The transverse speed of sound and formation energy of crystals that contain palladium

The table lists the transverse speed of sound and formation energy of 14 crystals that contain palladium, calculated with SevenNet-0 in SevenNet.

\begin{tabular}{lrr}
\hline
crystal & transverse speed of sound (km/s) & formation energy (eV/atom) \\
\hline
ZnPdO2 (Pmna) & 2.0 & -0.863 \\
Ti2TaPd3Si2Ge (Pm) & 2.1 & -0.744 \\
Cs2Ni2PdSe4 (C2/m) & 1.1 & -0.689 \\
CoPdPt6Si8 (Pm) & 1.7 & -0.652 \\
NiPd2PtSi4 (Pm) & 2.0 & -0.557 \\
YbPd4Pt (Cmmm) & 1.9 & -0.478 \\
PdPt2RuGe4 (Pm) & 1.5 & -0.470 \\
YbPd5 (P6/mmm) & 2.0 & -0.436 \\
MgPdTe4 (P2\_1/c) & 1.1 & -0.434 \\
PdRuGe2 (P2\_1) & 1.4 & -0.392 \\
Pd4Se5S3 (R3) & 1.0 & -0.246 \\
PdSeS (P2\_13) & 1.1 & -0.238 \\
NiPd3 (Cu3Au type) & 2.3 & 0.016 \\
Ni4Pd (C2/m) & 2.5 & 0.057 \\
\hline
\end{tabular}

Across these crystals, the formation energy gives no clear indication of the transverse speed of sound.